Below are lattice parameter c and density of states near the Fermi level of 11 crystals of space group Pm that contain tin. All values come from PBEsol calculations in CP2K.

| crystal | c (Å) | DOS within 0.2 eV of the Fermi level (states/eV per atom) |
|---|---|---|
| SiGe4Sn2Pb | 7.443 | 0.110 |
| Si3Ge3SnC | 6.801 | 0.164 |
| Pt4SiSn3 | 6.295 | 0.276 |
| Ni2Pd2Si3Sn | 5.972 | 0.279 |
| InCuAg4Sn2 | 5.805 | 0.315 |
| Ni4SiSn3 | 5.959 | 0.316 |
| In3Ni3Sn2 | 6.725 | 0.447 |
| NiAg4PdSn2 | 5.991 | 0.453 |
| Ni3Cu3Sn2 | 5.281 | 0.532 |
| Ni3Ag3Sn2 | 5.472 | 0.559 |
| Ni3Au3Sn2 | 5.455 | 0.572 |

The highest density of states near the Fermi level is found for Ni3Au3Sn2 and the lowest density of states near the Fermi level for SiGe4Sn2Pb, at 0.572 states/eV per atom and 0.110 states/eV per atom. A larger lattice parameter c generally goes with a lower density of states near the Fermi level in this set.

An exception: the lattice parameter c of In3Ni3Sn2 is larger than that of Ni2Pd2Si3Sn (6.725 Å against 5.972 Å), whereas its density of states near the Fermi level is higher (0.447 states/eV per atom against 0.279 states/eV per atom). The mean density of states near the Fermi level is 0.229 states/eV per atom for the 5 crystals that contain silicon and 0.480 states/eV per atom for the remainder. The lattice parameter c of Si3Ge3SnC (6.801 Å) is close to that of In3Ni3Sn2 (6.725 Å), yet their density of states near the Fermi level differs clearly, 0.164 states/eV per atom against 0.447 states/eV per atom. The density of states near the Fermi level increases at every step down the group: Ni3Cu3Sn2 0.532 states/eV per atom, Ni3Ag3Sn2 0.559 states/eV per atom, Ni3Au3Sn2 0.572 states/eV per atom.